Calculated formation energy, mean nearest-neighbour distance and maximum zone-centre phonon frequency without LO shift: crystals that contain tungsten

10 crystals that contain tungsten, formation energy, mean nearest-neighbour distance and maximum zone-centre phonon frequency without LO shift. All values calculated with r2SCAN in the unnamed plane-wave code.

| crystal | formation energy (eV/atom) | mean nearest-neighbour distance (Å) | max. phonon at Γ, no LO shift (cm⁻¹) |
|---|---|---|---|
| WSi3O8 (Immm) | −2.4632 | 1.7971 | 942.79 |
| WO3 (ReO3 type) | −2.2684 | 1.8982 | 576.52 |
| Nb2W2C3 (I4/mmm) | −0.2345 | 2.1353 | 702.96 |
| AlWS4 (C2/m) | −0.8036 | 2.3173 | 461.06 |
| WSiGe (P3_212) | 0.0257 | 2.6060 | 361.24 |
| Nb5Co4W (P4/mmm) | 0.0966 | 2.6619 | 255.07 |
| CuRuW2 (I4/mmm) | 0.2581 | 2.6894 | 235.01 |
| TaAl6W (P4/mmm) | −0.2547 | 2.7029 | 378.61 |
| TiWGe (I4mm) | −0.2136 | 2.7194 | 291.50 |
| Nb5V4W (P4/mmm) | 0.0462 | 2.7431 | 247.92 |

The table shows a tendency toward a lower maximum zone-centre phonon frequency without LO shift in crystals with a larger mean nearest-neighbour distance. Compare TaAl6W and Nb5Co4W: mean nearest-neighbour distance 2.7029 Å against 2.6619 Å, maximum zone-centre phonon frequency without LO shift 378.61 cm⁻¹ against 255.07 cm⁻¹. Here the larger mean nearest-neighbour distance comes with a maximum zone-centre phonon frequency without LO shift that is higher. The same departure occurs for TiWGe relative to CuRuW2: with mean nearest-neighbour distance at 2.7194 Å against 2.6894 Å, the maximum zone-centre phonon frequency without LO shift of TiWGe is higher, at 291.50 cm⁻¹ against 235.01 cm⁻¹.